# Calculated values of maximum atomic spin moment and gap between filled and empty levels across point defects in crystals that contain silicon

The table below lists the calculated maximum atomic spin moment and gap between filled and empty levels of 12 point defects in crystals that contain silicon. All values were obtained with HSE06 in VASP 6.6.1. The calculations start from structures that had already been relaxed with PBEsol.

\begin{tabular}{lrrrr}
\hline
crystal & crystal structure & defect & max. spin moment of an atom (μB) & gap between filled and empty levels (eV) \\
\hline
Si2GeN4 & Imma & C-doped, cell of 28 atoms & 0.32 & 0.000 \\
Si4GeSnN8 & Pm & Ga-doped, cell of 28 atoms & 0.31 & 0.000 \\
SiC & zinc blende & In-doped, cell of 32 atoms & 0.08 & 0.000 \\
SiSn5 & P-3m1 & Cu interstitial, cell of 37 atoms & 0.07 & 0.000 \\
Si3Ge & Pmn2\_1 & Ge vacancy, +1.5\% biaxial strain in the (001) plane, cell of 31 atoms & 0.00 & 0.000 \\
SiO2 & P3\_221 & 16.7\% Ga & 0.24 & 0.265 \\
SiCO4 & P2\_1 & Al-doped, cell of 24 atoms & 0.28 & 0.338 \\
LiInSi2O6 & C2/c & Al-doped, cell of 40 atoms & 0.64 & 0.858 \\
Si4SnC5 & I-4 & Si vacancy, cell of 29 atoms & 0.40 & 1.143 \\
Si3Ge3N8 & C2 & Ge vacancy (site 2 of 2), cell of 27 atoms & 0.55 & 1.268 \\
Ge2SiN4 & I-42d & Ge vacancy, cell of 27 atoms & 0.55 & 1.378 \\
Si3N4 & I-43d & 6.25\% C & 0.38 & 2.424 \\
\hline
\end{tabular}

The maximum atomic spin moment and the gap between filled and empty levels largely move together, so a larger maximum atomic spin moment mostly comes with a larger gap between filled and empty levels. Compare Al-doped LiInSi2O6 with Si3N4 with 6.25% C. The maximum atomic spin moment is larger for Al-doped LiInSi2O6 (0.64 μB against 0.38 μB), but the gap between filled and empty levels of Al-doped LiInSi2O6 is smaller (0.858 eV against 2.424 eV).